The table lists 16 crystals of space group P6/mmm with their lattice parameter c and basal-plane Drude plasma energy, calculated with PBEsol in GPAW.

| crystal | c (Å) | basal-plane Drude plasma energy (eV) |
|---|---|---|
| TiB2 | 3.190 | 3.731 |
| LaHg2 | 3.458 | 4.293 |
| Li2Pd | 2.681 | 4.448 |
| ZrB2 | 3.503 | 4.528 |
| LaCu2 | 3.749 | 5.646 |
| ScB2 | 3.480 | 5.814 |
| Li2Ag | 2.769 | 6.348 |
| LiHg2 | 3.039 | 6.686 |
| ScC2 | 3.706 | 6.965 |
| TlBi2 | 3.377 | 7.385 |
| YSi2 | 3.880 | 7.449 |
| InCu2 | 2.777 | 7.563 |
| NbB2 | 3.281 | 8.368 |
| ScP2 | 3.429 | 8.503 |
| CdHg2 | 2.984 | 8.788 |
| NbC2 | 3.094 | 10.173 |

In this table, the lattice parameter c and the basal-plane Drude plasma energy show no clear relation. The lattice parameter c hardly separates LaHg2 from ScP2 (3.458 Å and 3.429 Å), while the basal-plane Drude plasma energy does: 4.293 eV for LaHg2, 8.503 eV for ScP2. Among these crystals, TiB2 has the lowest basal-plane Drude plasma energy, 3.731 eV, while that of NbC2 is highest, 10.173 eV.